## Computed band gaps of crystals of space group Pmm2 that contain selenium

Here we have 9 crystals of space group Pmm2 that contain selenium. Their band gaps were computed with G0W0@PBE, using VASP 6.6.1. The geometries come from an earlier relaxation with PBEsol. The formula alone gives the mean atomic mass, so that column does not depend on the calculations.

| crystal | band gap (eV) | mean atomic mass (u) |
|---|---|---|
| MgZnTeSe | 2.3 | 74 |
| ZnCdSeS | 1.8 | 72 |
| Li2HfPbSe4 | 1.1 | 89 |
| BeCdTeSe | 1.9 | 82 |
| ZrHfSe2O2 | 1.6 | 77 |
| ZnHgSeS | 0.7 | 94 |
| ZnCdTeSe | 1.3 | 96 |
| MgCdSeS | 2.8 | 62 |
| MgHgTeSe | 1.0 | 108 |

Looking at the band gap, MgCdSeS sits at the top with 2.8 eV, while ZnHgSeS is at the bottom with 0.7 eV. If you compare crystals two at a time, the one with the larger band gap mostly has the lower mean atomic mass. The tendency does not hold for MgZnTeSe compared with ZnCdSeS. Although the band gap of MgZnTeSe is larger, at 2.3 eV against 1.8 eV, its mean atomic mass of 74 u is higher than the 72 u of ZnCdSeS. Averaged over the 3 crystals that contain magnesium, the band gap is 2.0 eV, compared with 1.4 eV for the rest.